# Table of longitudinal speed of sound, Poisson's ratio and Young's modulus for crystals of three elements

For 15 crystals of three elements the calculated longitudinal speed of sound, Poisson's ratio and Young's modulus are given below. The calculations used MACE-MPA-0 and were run in MACE 0.3.16.

| crystal | structure | longitudinal speed of sound (km/s) | Poisson's ratio | Young's modulus (GPa) |
|---|---|---|---|---|
| La2InCu | P4/mmm | 3.2 | 0.318 | 49.1 |
| LiInGe | half-Heusler | 3.8 | 0.285 | 55.8 |
| In3NiAg | P3m1 | 3.5 | 0.349 | 64.8 |
| RbOs2S6 | Fd-3m | 4.3 | 0.321 | 66.7 |
| SrMnSi2 | I4/mmm | 5.1 | 0.296 | 77.9 |
| ZrGeO4 | P2/c | 6.4 | 0.407 | 87.6 |
| Ga4As3P | P-43m | 5.0 | 0.271 | 97.7 |
| V12Ga3Si | Fm-3 | 5.1 | 0.359 | 102.3 |
| Hf2GeN4 | P2_1/m | 4.4 | 0.303 | 112.4 |
| Be3PbO4 | P-62c | 6.1 | 0.295 | 160.2 |
| Co3NiCu4 | C2 | 5.4 | 0.303 | 191.5 |
| WMo2O9 | Cmmm | 7.7 | 0.253 | 227.2 |
| Zr2NbO6 | P-3m1 | 7.7 | 0.344 | 232.8 |
| ZrTa3Si4 | Cmc2_1 | 5.6 | 0.274 | 243.3 |
| Ti3CN2 | Immm | 10.3 | 0.209 | 498.1 |

The Young's modulus is highest for Ti3CN2, with 498.1 GPa, and lowest for La2InCu, with 49.1 GPa. Crystals with a higher longitudinal speed of sound tend to have a higher Young's modulus as well, though not in every case. Compare ZrGeO4 and Hf2GeN4: longitudinal speed of sound 6.4 km/s and 4.4 km/s, Young's modulus 87.6 GPa and 112.4 GPa. Here the crystal with the higher longitudinal speed of sound has the lower Young's modulus, against the trend. A further exception is WMo2O9 compared with ZrTa3Si4. Although WMo2O9 has a higher longitudinal speed of sound (7.7 km/s versus 5.6 km/s), its Young's modulus of 227.2 GPa is lower than the 243.3 GPa found for ZrTa3Si4. Taking the 3 crystals that contain indium separately, their mean Young's modulus comes to 56.6 GPa, while the others average 174.8 GPa.